**Crystals of space group P-31m: band gap, formation energy and lattice parameter a**

All the values in the table below come from calculations, not measurements: PBE in Quantum ESPRESSO was used to work out the band gap, formation energy and lattice parameter a of 11 crystals of space group P-31m.

| crystal | band gap (eV) | formation energy (eV/atom) | a (Å) |
|---|---|---|---|
| TiCr2Mo3N6 | 0.00 | -0.649 | 4.900 |
| Ti2CrMo3N6 | 0.00 | -0.836 | 4.916 |
| PbAs2O6 | 2.14 | -1.201 | 4.998 |
| Li2HfF6 | 7.65 | -3.479 | 5.045 |
| Ta2N | 0.00 | -0.922 | 5.311 |
| Ta6CN2 | 0.00 | -0.839 | 5.343 |
| Al2GaIn3Cu6O12 | 0.57 | -1.379 | 5.422 |
| AlGa2In3Cu6O12 | 0.49 | -1.275 | 5.464 |
| ScInCu2O4 | 1.21 | -1.730 | 5.713 |
| Ag5Pb2O6 | 0.00 | -0.468 | 6.047 |
| SrGeTeS6 | 0.00 | -0.286 | 6.355 |

The lattice parameter a ranges from 4.900 Å for TiCr2Mo3N6 up to 6.355 Å for SrGeTeS6. Knowing the lattice parameter a of a crystal in this table tells us little about its formation energy. Although PbAs2O6 and Li2HfF6 are almost level in lattice parameter a (4.998 Å against 5.045 Å), the formation energy of PbAs2O6 is -1.201 eV/atom and that of Li2HfF6 is -3.479 eV/atom.